**Surface energy and mean nearest-neighbour distance of films with (111) faces**

Below are 8 films with (111) faces with their surface energy and mean nearest-neighbour distance. All values were calculated with PET-OMat-S using UPET.

```
crystal     crystal structure    film  surface energy (J/m²)  mean nearest-neighbour distance (Å)
HfRh3(111)         Cu3Au type   4.5 Å                  1.966                               2.6583
Ni3Cu(111)         Cu3Au type   4.0 Å                  1.893                               2.4231
VPt3(111)          Cu3Au type   8.9 Å                  1.562                               2.6588
CeB6(111)               Pm-3m   7.1 Å                  1.538                               1.8071
YB6(111)                Pm-3m   7.0 Å                  1.433                               1.7931
IrSi2(111)           fluorite   9.8 Å                  0.964                               2.4436
Ag(111)                   fcc   4.8 Å                  0.701                               2.9343
PbF2(111)            fluorite  13.6 Å                  0.211                               2.5044
```

The largest mean nearest-neighbour distance in the table belongs to Ag(111) (2.9343 Å), the smallest to YB6(111) (1.7931 Å). Knowing the surface energy of a crystal in this table says little about its mean nearest-neighbour distance.